### Results for crystals that contain lutetium: volume per atom and band gap

The table lists volume per atom and band gap for 20 crystals that contain lutetium. All values were calculated with PBE in CP2K.

| crystal | volume per atom (Å³) | band gap (eV) |
|---|---|---|
| Lu2TaNbO8 (Immm) | 13.03 | 2.2 |
| LuYMgOs (F-43m) | 21.51 | 0.0 |
| LuYNi4Si4 (C2/m) | 14.85 | 0.0 |
| LuBi (rock salt) | 30.47 | 0.0 |
| LaLuAl2O6 (I-42m) | 10.68 | 3.8 |
| LuTaSe4 (P-4m2) | 24.23 | 0.0 |
| Lu2Zr3Al3 (Amm2) | 21.85 | 0.0 |
| LuTaS4 (P-4m2) | 20.64 | 0.0 |
| LuNb2AlO8 (Cm) | 13.70 | 3.1 |
| LuVO4 (I4_1/amd) | 13.13 | 2.9 |
| LaLu2TiO6 (P3m1) | 13.23 | 0.0 |
| LuAlGa2S6 (R3) | 19.88 | 1.1 |
| LaLuAl2O6 (P-3m1) | 12.72 | 3.2 |
| LuY3Mg2 (C2) | 29.28 | 0.0 |
| LuRu2Si2 (I4/mmm) | 16.38 | 0.0 |
| LuYSi2O7 (C2) | 13.06 | 4.8 |
| LaLuYScO6 (R3) | 16.15 | 4.0 |
| LuS (zinc blende) | 26.41 | 0.0 |
| Lu3PdPt2Bi3 (Imm2) | 24.98 | 0.0 |
| LuYH6O6 (P-6) | 8.70 | 3.9 |

At 30.47 Å³, the volume per atom of LuBi is the largest here. The volume per atom of LuYH6O6, 8.70 Å³, is the smallest. Crystals with a larger volume per atom mostly have a smaller band gap. One exception is LaLuYScO6 against Lu2TaNbO8. LaLuYScO6 has the larger volume per atom (16.15 Å³ against 13.03 Å³), but its band gap is larger: 4.0 eV against 2.2 eV. The mean volume per atom is 12.71 Å³ for the 9 crystals that contain oxygen and 22.77 Å³ for the rest. Compare LaLu2TiO6 and LuYSi2O7. Their volume per atom is almost equal (13.23 Å³ and 13.06 Å³), but their band gap is not (0.0 eV and 4.8 eV). Calculations of this kind do not show whether all of these crystals can be made. Some exist only on paper.